The table contains 9 films that contain chlorine together with their electron affinity and minimum direct gap, which were calculated with SCAN in VASP 6.6.1. The atomic positions and cell shapes came from an earlier relaxation with r2SCAN.

```
crystal        crystal structure                     film  electron affinity (eV)  minimum direct gap (eV)
CaCl2(111)              fluorite                   11.5 Å                   2.047                    5.661
SrCl2(110)              fluorite                   17.1 Å                   1.160                    5.306
CsCl(110)              CsCl type                   14.1 Å                   0.545                    5.145
LiAgCl2(001)                   –  11 Å, Li at the surface                   3.172                    3.741
NaAgCl2(001)                   –  11 Å, Na at the surface                   2.745                    3.614
AgCl(001)                      –  11 Å, Ag at the surface                   4.271                    2.604
Ba2PCl(11-20)               R-3m                    9.2 Å                   1.532                    1.522
YH2Cl(11-20)              P6/mmm                   15.2 Å                   3.413                    1.385
CuAgCl2(001)                   –  11 Å, Cu at the surface                   4.619                    1.192
```

- CaCl2(111) came out with the largest minimum direct gap, 5.661 eV, and CuAgCl2(001) with the smallest minimum direct gap, 1.192 eV.
- I found that a larger minimum direct gap usually went together with a smaller electron affinity.
- This did not hold for LiAgCl2(001) and Ba2PCl(11-20). The minimum direct gap of LiAgCl2(001) was larger, 3.741 eV against 1.522 eV, yet its electron affinity was larger, 3.172 eV against 1.532 eV.